Here the change in volume per atom and maximum atomic spin moment of 7 point defects in crystals that contain carbon are shown. Each value was calculated in the unnamed plane-wave code, with PBE as the method.

| crystal | crystal structure | defect | change in volume (%) | max. spin moment of an atom (μB) |
|---|---|---|---|---|
| TiSiC2 | Cm | P-doped, cell of 40 atoms | 2.70 | 0.10 |
| SiGe6C | P3m1 | Mn-doped, cell of 32 atoms | 0.08 | 3.09 |
| TaCrMoC3 | P3m1 | B-doped, +1% biaxial strain in the (0001) plane, cell of 24 atoms | -0.12 | 1.11 |
| TiTaV2C4 | P2/c | 12.5% Cr | -0.19 | 1.27 |
| Ta2VSi3C6 | P3m1 | 4.17% N | -0.27 | 0.58 |
| ZrCdSeC | P3m1 | Ta-doped, cell of 36 atoms | -0.71 | 0.11 |
| Al2Fe3Mo3C2 | P-4m2 | 16.7% Cr | -2.24 | 1.67 |

In this table, change in volume per atom and maximum atomic spin moment are not related in any clear way. If only the 3 crystals that contain silicon are considered, a mean change in volume per atom of 0.84 % is obtained, compared with -0.82 % for the remaining crystals. The change in volume per atom ranges from -2.24 % for Al2Fe3Mo3C2 with 16.7% Cr to 2.70 % for P-doped TiSiC2.